# Point defects in crystals that contain oxygen: calculated maximum atomic spin moment and gap between filled and empty levels

We calculated the maximum atomic spin moment and gap between filled and empty levels of 9 point defects in crystals that contain oxygen with SCAN, using VASP, and collect the results in the table below. All calculations were performed on structures that had previously been relaxed with PBEsol.

```
crystal    crystal structure                                                                defect  max. spin moment of an atom (μB)  gap between filled and empty levels (eV)
Sr2HfTiO6               I4/m                                          Hf vacancy, cell of 39 atoms                              0.40                                      0.00
YScNb2O8                  P2                            Nb vacancy (4-fold site), cell of 23 atoms                              0.92                                      0.00
SiGe3O8                 C2/m                            Ge vacancy (site 2 of 2), cell of 35 atoms                              0.57                                      0.00
LiAlO2                  R-3m                        25% Cd, +1% biaxial strain in the (0001) plane                              0.14                                      0.00
ZrO2                P4_2/nmc                                            Cl-doped, cell of 24 atoms                              0.34                                      0.44
Mg3B2O6                 Pnnm                                                                25% Hg                              0.33                                      0.68
TiGeO3                     –                                     Li-doped, sheet, cell of 30 atoms                              0.33                                      0.97
MgZnO2                 I-42d  Mn-doped, +0.75% biaxial strain in the (001) plane, cell of 32 atoms                              4.39                                      0.98
HfO2                  Pca2_1                                                               12.5% N                              0.56                                      1.39
```

Within this set, the maximum atomic spin moment and the gap between filled and empty levels show no clear relation to each other.